Calculations with PBEsol, run in VASP 6.6.1, provide the mean nearest-neighbour distance and lattice parameter c of the 8 crystals of space group Pnnm that contain tellurium below.

```
crystal  mean nearest-neighbour distance (Å)   c (Å)
MoTe2                                  2.657  3.4367
FeTe2                                  2.515  3.8349
CoTe2                                  2.537  3.8601
RuTe2                                  2.611  4.0161
CrGeTe2                                2.835  4.0382
RhTe2                                  2.640  4.0708
IrTe2                                  2.659  4.0955
InTe                                   2.864  4.4283
```

No crystal here exceeds InTe in lattice parameter c (4.4283 Å), and none falls below MoTe2 (3.4367 Å). The mean nearest-neighbour distance and the lattice parameter c mostly rise together: a larger mean nearest-neighbour distance usually comes with a larger lattice parameter c. One exception involves MoTe2 and CoTe2. The mean nearest-neighbour distance of MoTe2 (2.657 Å) exceeds that of CoTe2 (2.537 Å), while its lattice parameter c (3.4367 Å) is smaller than that of CoTe2 (3.8601 Å). In the series CoTe2 3.8601 Å, RhTe2 4.0708 Å, IrTe2 4.0955 Å, one element moves down its group of the periodic table, and the lattice parameter c rises at each step.